Mean nearest-neighbour distance and surface energy for a set of films with (10-10) faces that contain aluminium

The mean nearest-neighbour distance and surface energy of 12 films with (10-10) faces that contain aluminium were computed with PET-OMAD-S in UPET 0.3.1. The table collects the results.

| crystal | crystal structure | film | mean nearest-neighbour distance (Å) | surface energy (J/m²) |
|---|---|---|---|---|
| ScAl3In2N6(10-10) | P31m | 9.8 Å | 1.915 | 1.5 |
| TiAlC2(10-10) | R-3m | 5.3 Å | 1.904 | 2.4 |
| ZrAl2(10-10) | P6_3/mmc | 4.6 Å | 2.713 | 1.7 |
| Al3Pt2(10-10) | P-3m1 | 10.9 Å | 2.484 | 2.1 |
| Al(10-10) | P6_3/mmc | 4.9 Å | 2.752 | 0.9 |
| Zr2AlN(10-10) | P6_3/mmc | 14.0 Å | 2.377 | 2.2 |
| Al2Ga3InSb6(10-10) | P31m | 6.6 Å | 2.643 | 0.5 |
| AlN(10-10) | wurtzite | 10.9 Å | 1.842 | 2.3 |
| AlSb(10-10) | wurtzite | 15.0 Å | 2.640 | 0.5 |
| V2AlC(10-10) | P6_3/mmc | 7.5 Å | 2.141 | 3.2 |
| HfNbAlC(10-10) | P-3m1 | 5.5 Å | 2.297 | 2.4 |
| AlAs(10-10) | wurtzite | 6.9 Å | 2.407 | 0.7 |

In general, a higher surface energy goes with a smaller mean nearest-neighbour distance, with some exceptions. The tendency does not hold for ZrAl2(10-10) and AlAs(10-10). Although the surface energy of ZrAl2(10-10) is higher (1.7 J/m² against 0.7 J/m²), its mean nearest-neighbour distance is larger (2.713 Å against 2.407 Å). A second deviation occurs for Zr2AlN(10-10) and ScAl3In2N6(10-10). Although the surface energy of Zr2AlN(10-10) is higher (2.2 J/m² against 1.5 J/m²), its mean nearest-neighbour distance is larger (2.377 Å against 1.915 Å).